# Crystals of two elements, calculated minimum direct gap, density and mean nearest-neighbour distance

The following minimum direct gap, density and mean nearest-neighbour distance values were obtained from GPAW 26.7.0 calculations with SCAN. The set comprised 11 crystals of two elements.

\begin{tabular}{lrrrr}
\hline
crystal & structure & minimum direct gap (eV) & density (g/cm³) & mean nearest-neighbour distance (Å) \\
\hline
Ca2Si & antifluorite & 0.8 & 2.0 & 3.0963 \\
NaCl & rock salt & 6.0 & 2.2 & 2.7895 \\
MgO & zinc blende & 4.3 & 2.8 & 1.9743 \\
Si3Ge & Fmm2 & 0.6 & 3.0 & 2.3597 \\
Si2Ge & I-4m2 & 0.8 & 3.4 & 2.3778 \\
AlAs & zinc blende & 2.5 & 3.7 & 2.4573 \\
SiGe & P-6m2 & 0.8 & 3.9 & 2.3783 \\
MgSe & rock salt & 3.4 & 4.2 & 2.7337 \\
SiSn & P3m1 & 0.7 & 4.5 & 2.5120 \\
InP & zinc blende & 1.0 & 4.8 & 2.5469 \\
ZnSe & P6\_222 & 1.2 & 5.9 & 2.4849 \\
\hline
\end{tabular}

The highest density in the table belonged to ZnSe, at 5.9 g/cm³, and the lowest to Ca2Si, at 2.0 g/cm³. The density did not follow the minimum direct gap in any evident way.